## Table of degree of spin polarisation near the Fermi level and density of states near the Fermi level: crystals of four elements

For 12 crystals of four elements, the degree of spin polarisation near the Fermi level and density of states near the Fermi level were calculated with optB88-vdW, using SIESTA. The values are collected below. The crystal structures were relaxed beforehand with PBEsol, a different method from the one used for these values.

```json
[
  {"crystal": "Mn2ZnCoGe2", "structure": "P-6m2", "degree of spin polarisation (%)": 0.66, "DOS within 0.2 eV of the Fermi level (states/eV per atom)": 0.580},
  {"crystal": "CdCoIrSi", "structure": "P4mm", "degree of spin polarisation (%)": 3.48, "DOS within 0.2 eV of the Fermi level (states/eV per atom)": 0.529},
  {"crystal": "Al4CoNiPt2", "structure": "I4mm", "degree of spin polarisation (%)": 7.90, "DOS within 0.2 eV of the Fermi level (states/eV per atom)": 0.432},
  {"crystal": "NaLaRu2O6", "structure": "P4/mmm", "degree of spin polarisation (%)": 8.81, "DOS within 0.2 eV of the Fermi level (states/eV per atom)": 0.692},
  {"crystal": "SrRu2PbO6", "structure": "I-42m", "degree of spin polarisation (%)": 23.21, "DOS within 0.2 eV of the Fermi level (states/eV per atom)": 0.591},
  {"crystal": "MgMn2Ni4Si", "structure": "R-3m", "degree of spin polarisation (%)": 23.23, "DOS within 0.2 eV of the Fermi level (states/eV per atom)": 0.641},
  {"crystal": "MnFeNi5Pt", "structure": "P4/mmm", "degree of spin polarisation (%)": 34.31, "DOS within 0.2 eV of the Fermi level (states/eV per atom)": 0.767},
  {"crystal": "TiCrCN", "structure": "R3m", "degree of spin polarisation (%)": 42.58, "DOS within 0.2 eV of the Fermi level (states/eV per atom)": 0.679},
  {"crystal": "SrLaFe2O6", "structure": "P4/mmm", "degree of spin polarisation (%)": 49.44, "DOS within 0.2 eV of the Fermi level (states/eV per atom)": 0.310},
  {"crystal": "Ba2CoHgO4", "structure": "P4/mmm", "degree of spin polarisation (%)": 54.65, "DOS within 0.2 eV of the Fermi level (states/eV per atom)": 0.363},
  {"crystal": "La2NiSiO6", "structure": "P4/mmm", "degree of spin polarisation (%)": 56.56, "DOS within 0.2 eV of the Fermi level (states/eV per atom)": 0.158},
  {"crystal": "AlCo4Ni2Pt", "structure": "R-3m", "degree of spin polarisation (%)": 67.58, "DOS within 0.2 eV of the Fermi level (states/eV per atom)": 1.384}
]
```

In this table the density of states near the Fermi level and the degree of spin polarisation near the Fermi level show no clear relation. The highest density of states near the Fermi level in the set belongs to AlCo4Ni2Pt at 1.384 states/eV per atom, the lowest to La2NiSiO6 at 0.158 states/eV per atom. Not all of these crystals are necessarily possible to make. The calculations do not settle that, and some exist only on paper.